# Crystals with the rock-salt structure that contain phosphorus: lattice parameter a and elastic constant C12

For 6 crystals with the rock-salt structure that contain phosphorus, the lattice parameter a and elastic constant C12 were calculated with PBEsol in the unnamed code, and the results are collected in the table.

| crystal | a (Å) | C12 (GPa) |
|---|---|---|
| GdP | 5.652 | 22.82 |
| LaP | 5.979 | 26.43 |
| YP | 5.603 | 27.32 |
| ScP | 5.250 | 35.88 |
| TiP | 4.930 | 41.39 |
| InP | 5.458 | 44.26 |

The highest elastic constant C12 in the table belongs to InP (44.26 GPa), the lowest to GdP (22.82 GPa). The lattice parameter a and the elastic constant C12 broadly move in opposite directions: where the lattice parameter a is larger, the elastic constant C12 is mostly lower.

One counterexample is LaP, whose lattice parameter a of 5.979 Å is larger than that of GdP (5.652 Å), although its elastic constant C12, 26.43 GPa, is higher than the 22.82 GPa of GdP. The series ScP 35.88 GPa, YP 27.32 GPa, LaP 26.43 GPa differs only in one element, taken from successive rows of the same group. The elastic constant C12 falls with each step.